Calculated minimum optical phonon frequency, formation energy and band gap: crystals that contain oxygen

This table gives calculated values of the minimum optical phonon frequency, formation energy and band gap for 11 crystals that contain oxygen. All values come from PBE calculations run in the unnamed plane-wave code.

| crystal | structure | min. optical phonon at Γ (cm⁻¹) | formation energy (eV/atom) | band gap (eV) |
|---|---|---|---|---|
| ZrGe3Sn2O9 | P-3m1 | −231.24 | −1.41 | 2.1 |
| Li2ScAlO4 | P-3m1 | −169.34 | −2.62 | 3.5 |
| VGe2SbO6 | Amm2 | −163.10 | −1.46 | 1.6 |
| Sr3CaNb2O9 | P-3m1 | −157.48 | −2.91 | 3.0 |
| TiIr2RuO8 | Pmmm | −135.91 | −1.37 | 0.0 |
| LuYTi2O6 | P4/mmm | −126.79 | −2.87 | 0.0 |
| BaSrHfPbO6 | Pmm2 | −109.90 | −2.46 | 1.4 |
| ScZn4InO7 | P6_3/mmc | 27.27 | −1.81 | 1.2 |
| ZrGeO4 | P2/c | 114.47 | −2.40 | 3.3 |
| YScO3 | R32 | 156.36 | −3.49 | 4.3 |
| Na2O | antifluorite | 232.54 | −1.20 | 1.9 |

No clear connection between the minimum optical phonon frequency and the band gap can be seen in this table. The highest minimum optical phonon frequency in the table belongs to Na2O and the lowest minimum optical phonon frequency to ZrGe3Sn2O9. Keep in mind that PBE usually gives band gaps that are smaller than measured. In the phonon table, a negative frequency stands for an imaginary one. An imaginary frequency means that the structure is not stable in this form. Keep in mind that these results do not show whether every crystal here can actually be made, and some are known only from calculations.